A worked example: maximum atomic spin moment and gap between filled and empty levels in point defects in crystals that contain sulfur

Each row of the table is one of 10 point defects in crystals that contain sulfur, and the columns give the maximum atomic spin moment and gap between filled and empty levels. These values were obtained by calculation with PBE in VASP.

| crystal | crystal structure | defect | max. spin moment of an atom (μB) | gap between filled and empty levels (eV) |
|---|---|---|---|---|
| Cd4Hg2TeS5 | Cm | Cd vacancy (site 1 of 4), cell of 23 atoms | 0.0 | 0.00 |
| HfSnS4 | I-4 | Ga-doped, cell of 30 atoms | 0.1 | 0.00 |
| In2SeS | – | In vacancy (next to 1 In and 3 S), sheet, cell of 35 atoms | 0.1 | 0.00 |
| RuGeS | Pmn2_1 | Al-doped, cell of 24 atoms | 0.2 | 0.00 |
| FeS2 | Pnnm | Sb-doped, cell of 24 atoms | 0.2 | 0.00 |
| Mg3Se2S | P3m1 | Sb-doped, cell of 24 atoms | 0.3 | 0.00 |
| Rb2TeS | P3 | Bi-doped, cell of 36 atoms | 0.3 | 0.00 |
| CdS | R3m | 14.3% N | 0.5 | 0.00 |
| BaFe2S4 | I4/m | Fe interstitial, cell of 29 atoms | 2.7 | 0.12 |
| CrAuS2 | R-3m | O interstitial, cell of 29 atoms | 2.9 | 0.64 |

Start by finding the ends of the range. The O interstitial in CrAuS2 has the largest maximum atomic spin moment in the table, 2.9 μB, and the Cd vacancy in Cd4Hg2TeS5 has the smallest maximum atomic spin moment, 0.0 μB. In this table, maximum atomic spin moment and gap between filled and empty levels tend to move in the same direction, with a larger maximum atomic spin moment in most cases pairing with a larger gap between filled and empty levels.